**A look at change in volume per atom and distance to the site's neighbours in point defects in crystals that contain nitrogen**

The table below gathers 11 point defects in crystals that contain nitrogen and gives their change in volume per atom and distance to the site's neighbours, all calculated with PBE in Quantum ESPRESSO 7.5.

```
crystal,crystal structure,defect,change in volume (%),mean distance to neighbours (Å)
Sc3AlN4,R-3m,8.33% Cd,1.23,2.35
NbVCN,P3m1,25% Pb,5.48,2.37
GaIn3N4,P3m1,25% C,1.62,2.22
SrMg2N2,P-3m1,"S-doped, cell of 30 atoms",4.17,2.51
ScAl2In3N6,P3m1,"S-doped, cell of 48 atoms",2.80,2.42
Y3Sc4N7,R3m,14.3% C,1.59,2.43
YSc2N3,P-3m1,16.7% C,1.90,2.36
ScAlN2,C2/m,"Si-doped, cell of 24 atoms",0.52,2.07
Sc3GaN4,P4/mmm,6.25% Si,6.02,2.45
Lu3Sc2N5,R-3m,6.67% O,-0.40,2.38
BN,zinc blende,12.5% Zn,11.16,1.81
```

At one end of the range stands BN with 12.5% Zn, whose change in volume per atom of 11.16 % is the largest here. At the other end is Lu3Sc2N5 with 6.67% O, with −0.40 %. The distance to the site's neighbours and the change in volume per atom show no clear connection in this table. Close as NbVCN with 25% Pb and Lu3Sc2N5 with 6.67% O are in distance to the site's neighbours (2.37 Å and 2.38 Å), they stand well apart in change in volume per atom: 5.48 % for NbVCN with 25% Pb, −0.40 % for Lu3Sc2N5 with 6.67% O. The 7 crystals in the table that contain scandium have a mean change in volume per atom of 1.95 %, compared with 5.61 % for the rest.